### Computed densities for a set of crystals that contain chlorine

I calculated the densities of 8 crystals that contain chlorine with PBE, using VASP 6.6.1, and the values are collected below. The mean atomic mass requires no calculation beyond the formula itself.

```json
[
  {"crystal": "W2Cl3", "structure": "P-3m1", "density (g/cm³)": 7.012, "mean atomic mass (u)": 95},
  {"crystal": "Be3SnCl2", "structure": "P6/mmm", "density (g/cm³)": 3.044, "mean atomic mass (u)": 36},
  {"crystal": "CdCl", "structure": "I4_1/amd", "density (g/cm³)": 4.184, "mean atomic mass (u)": 74},
  {"crystal": "Al5Cl2", "structure": "P4/mmm", "density (g/cm³)": 2.286, "mean atomic mass (u)": 29},
  {"crystal": "WBr4Cl2", "structure": "Cmmm", "density (g/cm³)": 3.822, "mean atomic mass (u)": 82},
  {"crystal": "TlSnCl3", "structure": "cubic perovskite", "density (g/cm³)": 4.115, "mean atomic mass (u)": 86},
  {"crystal": "LiCl", "structure": "R3m", "density (g/cm³)": 1.698, "mean atomic mass (u)": 21},
  {"crystal": "CsCl", "structure": "CsCl type", "density (g/cm³)": 3.756, "mean atomic mass (u)": 84}
]
```

At the top of the range in density is W2Cl3 with 7.012 g/cm³, at the bottom LiCl with 1.698 g/cm³. In general, where the density is higher, the mean atomic mass tends to be higher too. One exception is CdCl: its density is higher than that of CsCl (4.184 g/cm³ against 3.756 g/cm³), yet its mean atomic mass is lower (74 u against 84 u). Since density is the mean atomic mass divided by the volume per atom, CsCl can be less dense than CdCl despite its heavier atoms. Each atom takes up 37.2 Å³, against 29.3 Å³.